The values of densities of states near the Fermi level in this table are calculated, not measured. They come from LDA runs in PySCF for 7 crystals of space group Pm-3n. The crystal structures had been relaxed with r2SCAN before these calculations. The mean atomic mass is given for reference. It follows from the formula alone.

| crystal | DOS within 0.2 eV of the Fermi level (states/eV per atom) | mean atomic mass (u) |
|---|---|---|
| V3Pb | 1.47 | 90 |
| Nb3Si | 1.37 | 77 |
| V3Ga | 1.89 | 56 |
| W | 0.28 | 184 |
| V3Sn | 1.54 | 68 |
| V3Ge | 1.52 | 56 |
| V3Si | 1.54 | 45 |

Where the mean atomic mass is higher, the density of states near the Fermi level is mostly lower. Compare V3Ga with V3Si. The mean atomic mass of V3Ga is higher, at 56 u versus 45 u. Its density of states near the Fermi level, at 1.89 states/eV per atom versus 1.54 states/eV per atom, is higher all the same. In the series V3Si 1.54 states/eV per atom, V3Ge 1.52 states/eV per atom, V3Sn 1.54 states/eV per atom, V3Pb 1.47 states/eV per atom, one element moves down its group of the periodic table. The density of states near the Fermi level does not change in one direction throughout. The density of states near the Fermi level is highest for V3Ga, with 1.89 states/eV per atom. It is lowest for W, with 0.28 states/eV per atom.